## Computed substitution energy, change in volume per atom and maximum gap near the Fermi level of yttrium-doped crystals that contain oxygen

Calculations with r2SCAN in the unnamed code supplied the substitution energy, change in volume per atom and maximum gap near the Fermi level of the 8 yttrium-doped crystals that contain oxygen shown in the table.

| crystal | crystal structure | defect | substitution energy (eV) | change in volume (%) | max. gap near the Fermi level (eV) |
|---|---|---|---|---|---|
| BaZrO3 | I4/mcm | Y-doped, cell of 40 atoms | 3.3 | 1.7 | 3.8 |
| La2Ti2O7 | Cmc2_1 | Y-doped, cell of 44 atoms | -0.2 | -0.9 | 3.4 |
| BaTiO3 | P4mm | Y-doped, cell of 40 atoms | -0.3 | -2.1 | 2.5 |
| ScTaO4 | P2/c | Y-doped, cell of 24 atoms | -0.1 | 2.4 | 4.7 |
| CaSO4 | Cmcm | Y-doped, cell of 48 atoms | 2.4 | 0.6 | 6.5 |
| Hf3TiO8 | P-43m | Y-doped, cell of 48 atoms | 2.4 | 1.8 | 3.9 |
| SrSc2O4 | Cmcm | Y-doped, cell of 42 atoms | -0.4 | -1.3 | 3.2 |
| MgZn2O3 | Pmm2 | Y-doped, cell of 48 atoms | -0.6 | 2.5 | 1.7 |

Across the table, the change in volume per atom and the maximum gap near the Fermi level vary without a recognizable connection. All defects are treated as neutral. Their energies are given for exchange of atoms with the pure elements.